### Calculated lattice parameter a and minimum direct gap for crystals of space group P3m1

This table collects calculated lattice parameter a and minimum direct gap for 9 crystals of space group P3m1. The calculations used PW91 and were carried out in Quantum ESPRESSO 7.5.

| crystal | a (Å) | minimum direct gap (eV) |
|---|---|---|
| Mg2SeS | 4.149 | 2.8 |
| Mg2TeS | 4.315 | 1.5 |
| InBN2 | 3.075 | 0.8 |
| InAlN2 | 3.332 | 0.9 |
| Cd2SeS | 4.288 | 0.6 |
| Al3AsP2 | 3.943 | 2.3 |
| GaInP2 | 4.040 | 0.5 |
| Zn2TeS | 4.107 | 0.2 |
| Zn3SeS2 | 3.909 | 1.4 |

Knowing the minimum direct gap of a crystal here says little about its lattice parameter a.